Maximum shift of a host atom and defect formation energy for point defects in crystals that contain palladium

Each of the 13 point defects in crystals that contain palladium below appears with its maximum shift of a host atom and defect formation energy, computed with PET-OMat-S in UPET.

| crystal | crystal structure | defect | max. shift of a host atom (Å) | defect formation energy (eV) |
|---|---|---|---|---|
| Pd | fcc | H interstitial, cell of 28 atoms | 0.022 | -0.14 |
| ZnPdRuPb | P4mm | Zn-on-Pb antisite, cell of 32 atoms | 0.121 | -0.88 |
| GdPdRuSi2 | I-4m2 | Si vacancy, cell of 24 atoms | 0.094 | 3.01 |
| Ni3Pd | Cu3Au type | Pd-on-Ni antisite, cell of 32 atoms | 0.055 | 0.15 |
| MnPd2 | Pnma | Pd vacancy (site 2 of 2), cell of 23 atoms | 0.104 | 1.22 |
| NbCuPd6 | P4/mmm | Cu-on-Nb antisite, cell of 32 atoms | 0.008 | 1.87 |
| Ni2PdPtSi4 | Pm | Si-on-Pt antisite, cell of 32 atoms | 0.169 | 2.68 |
| Fe12PdPt3 | I4/mmm | Fe vacancy (next to 8 Fe and 4 Pt), cell of 31 atoms | 0.076 | 1.38 |
| Li4Ga2PdPt | R3m | Ga-on-Pt antisite, cell of 32 atoms | 0.073 | 1.30 |
| YAlPd | P-62m | Al vacancy, cell of 26 atoms | 0.246 | 1.62 |
| ZrPdAs | P-62m | As interstitial, cell of 28 atoms | 1.234 | 3.25 |
| PdSe2 | Pa-3 | Pd vacancy, cell of 23 atoms | 0.097 | -0.07 |
| InPd2Sb | P4/mmm | Pd-on-In antisite, cell of 32 atoms | 0.305 | -0.23 |

Between defect formation energy and maximum shift of a host atom, the table shows no evident trend. For defect formation energy, the extremes are the As interstitial in ZrPdAs with 3.25 eV and the Zn-on-Pb antisite in ZnPdRuPb with -0.88 eV.